The table lists 10 crystals that contain calcium. For each crystal it gives the effective hole mass and formation energy. All values were calculated with LDA in GPAW.

\begin{tabular}{lrrr}
\hline
crystal & structure & hole mass (mₑ) & formation energy (eV/atom) \\
\hline
Ca2TiSnO6 & P4/mmm & 1.08 & -2.9434 \\
CaMoS4 & I4\_1/a & 0.99 & -0.9883 \\
SrCaZnWO6 & Pc & 0.86 & -2.8283 \\
SrCa3Zn2W2O12 & P1 & 0.81 & -2.8317 \\
NaCaP & P-62m & 0.43 & -0.8613 \\
Ca4SiIBr3 & P-43m & 0.40 & -1.3611 \\
CaMg2Sb2 & P-3m1 & 0.21 & -0.7664 \\
Ca2Mg3CdSb4 & Cm & 0.19 & -0.6965 \\
SrCaCd4P4 & C2/m & 0.16 & -0.6204 \\
Ca2MgCd3Sb4 & Cm & 0.15 & -0.5484 \\
\hline
\end{tabular}

The formation energy ranges from −2.9434 eV/atom to −0.5484 eV/atom. The low end is Ca2TiSnO6. The high end is Ca2MgCd3Sb4. The formation energy mostly falls as the effective hole mass grows. A few crystals may break this pattern. CaMoS4 and SrCa3Zn2W2O12 go against this tendency. CaMoS4 has the larger effective hole mass, 0.99 mₑ against 0.81 mₑ. Yet its formation energy is higher, −0.9883 eV/atom against −2.8317 eV/atom.